We consider 6 crystals of space group P-43m. Their band gaps were calculated with PySCF 2.15.1 at the WC level and are listed below. The geometries entering these calculations come from an earlier relaxation with PBEsol. Of the quantities listed, only the mean atomic mass is obtained from the formula rather than from the calculations.

```
crystal,mean atomic mass (u),band gap (eV)
Ta3NbRu4Sb4,127,0.47
TaNb3Ru4Sb4,113,0.29
Al3InSb4,85,0.82
Al4AsP3,34,1.21
GaAl3N4,26,3.33
TiAl3N4,23,0.00
```

Of the crystals listed, GaAl3N4 has the largest band gap, 3.33 eV, and TiAl3N4 the smallest, 0.00 eV. The band gap does not follow the mean atomic mass in any evident way here.

The band gaps obtained with WC should be read with the understanding that they are usually smaller than measured ones.